## Crystals of four elements: elastic constant C12, minimum optical phonon frequency, formation energy and density of states near the Fermi level

We use CP2K 2026.2 to calculate, with optB88-vdW, the elastic constant C12, minimum optical phonon frequency, formation energy and density of states near the Fermi level of 6 crystals of four elements. The table collects the results.

```
crystal,C12 (GPa),min. optical phonon at Γ (cm⁻¹),formation energy (eV/atom),DOS within 0.2 eV of the Fermi level (states/eV per atom)
ReWSe2S2 (P-6m2),22,21.43,-0.54,0.454
NbWSe2S2 (P3m1),53,22.42,-0.94,0.504
HgSiBiN (P3m1),40,33.27,0.46,0.163
WSnSe2S2 (P3m1),33,22.17,-0.34,0.273
ZrWTe2S2 (P-6m2),72,21.80,-0.69,0.602
ZrHfCN (P3m1),152,154.87,-1.47,0.310
```

Where the elastic constant C12 is higher, the formation energy tends to be lower. Compare HgSiBiN and ReWSe2S2. The elastic constant C12 of HgSiBiN is higher, 40 GPa against 22 GPa, but its formation energy is higher: 0.46 eV/atom against -0.54 eV/atom. Of all entries, ZrHfCN shows the highest elastic constant C12 (152 GPa), while ReWSe2S2 shows the lowest elastic constant C12 (22 GPa). The mean elastic constant C12 comes to 36 GPa for the 3 crystals that contain selenium, against 88 GPa for the rest.

Such calculations say nothing about whether each crystal can be made. Some of the crystals listed exist only on paper.